The following table gives the calculated surface energy and mean nearest-neighbour distance for each of 13 films with (11-20) faces. All values were obtained with PET-MAD-S 1.6 in UPET 0.3.1.

```
crystal             crystal structure    film  surface energy (J/m²)  mean nearest-neighbour distance (Å)
Al2CS(11-20)                      R3m   6.9 Å                  1.297                               1.9857
HfTiC2(11-20)                    R-3m   6.3 Å                  3.727                               2.0614
Zn2Cd2HgS5(11-20)                 R3m   4.0 Å                  0.317                               2.3479
CdS(11-20)                   wurtzite   8.3 Å                  0.409                               2.4784
ZnHgSe2(11-20)                    R3m  10.4 Å                  0.263                               2.4802
ZnHgTeSe(11-20)                  P3m1   8.6 Å                  0.239                               2.5140
Mg4CdSe5(11-20)                   R3m   6.4 Å                  0.541                               2.5287
Ga2In2SbAs3(11-20)                R3m   6.4 Å                  0.599                               2.5342
GaInSb2(11-20)                    R3m   6.8 Å                  0.505                               2.6888
SrZrPI(11-20)                     R3m   6.0 Å                  0.607                               2.7777
Sb(11-20)                        R-3m  10.9 Å                  0.626                               2.8274
GeSn4Te4Se(11-20)                 R3m   4.3 Å                  0.187                               2.8378
LuMg(11-20)                   WC type   6.5 Å                  1.001                               3.1994
```

In this table, the surface energy and the mean nearest-neighbour distance show no clear relation to each other.